**Calculated distance to the site's neighbours, change in volume per atom, maximum gap near the Fermi level and substitution energy for point defects in crystals that contain aluminium**

We calculated the distance to the site's neighbours, change in volume per atom, maximum gap near the Fermi level and substitution energy for 9 point defects in crystals that contain aluminium, using PBEsol in VASP, and collected the results in the table that follows.

| crystal | crystal structure | defect | mean distance to neighbours (Å) | change in volume (%) | max. gap near the Fermi level (eV) | substitution energy (eV) |
|---|---|---|---|---|---|---|
| AlGaSbAs | R3m | Te-doped, cell of 28 atoms | 2.70 | 0.74 | 0.488 | 0.30 |
| InAlN2 | R3m | Sn-doped, cell of 28 atoms | 2.07 | 0.53 | 0.781 | 0.66 |
| AlGa2P3 | P3m1 | In-doped, cell of 48 atoms | 2.49 | 0.85 | 1.391 | 0.89 |
| Al2Ga3InN6 | P3m1 | Cd-doped, cell of 48 atoms | 2.16 | 1.22 | 1.140 | 3.52 |
| GaAlN2 | Cm | C-doped, cell of 24 atoms | 1.95 | 1.12 | 2.340 | 4.14 |
| GaAl3N4 | Pm-3m | C-doped, cell of 32 atoms | 2.05 | 1.02 | 1.474 | 4.41 |
| Li3AlGa2O6 | C2/m | Zn-doped, cell of 48 atoms | 2.15 | 2.65 | 3.746 | 4.45 |
| Sc2AlN3 | Immm | Pb-doped, cell of 30 atoms | 2.27 | 1.70 | 0.832 | 7.64 |
| LiAlO2 | R-3m | Pb-doped, −0.75% biaxial strain in the (0001) plane, cell of 28 atoms | 2.20 | 3.00 | 3.060 | 10.18 |

Pb-doped LiAlO2 comes out with the highest substitution energy in the table, 10.18 eV, while Te-doped AlGaSbAs has the lowest, 0.30 eV. Looking across the table, a higher substitution energy tends to come with a larger change in volume per atom. An exception is C-doped GaAl3N4: its substitution energy is higher than that of Cd-doped Al2Ga3InN6 (4.41 eV against 3.52 eV), yet its change in volume per atom is smaller (1.02 % against 1.22 %). Averaged over the 6 crystals that contain gallium, the substitution energy is 2.95 eV. For the remaining ones it is 6.16 eV. With substitution energies of 4.41 eV and 4.45 eV, C-doped GaAl3N4 and Zn-doped Li3AlGa2O6 are practically level, while their changes in volume per atom, 1.02 % and 2.65 %, differ clearly.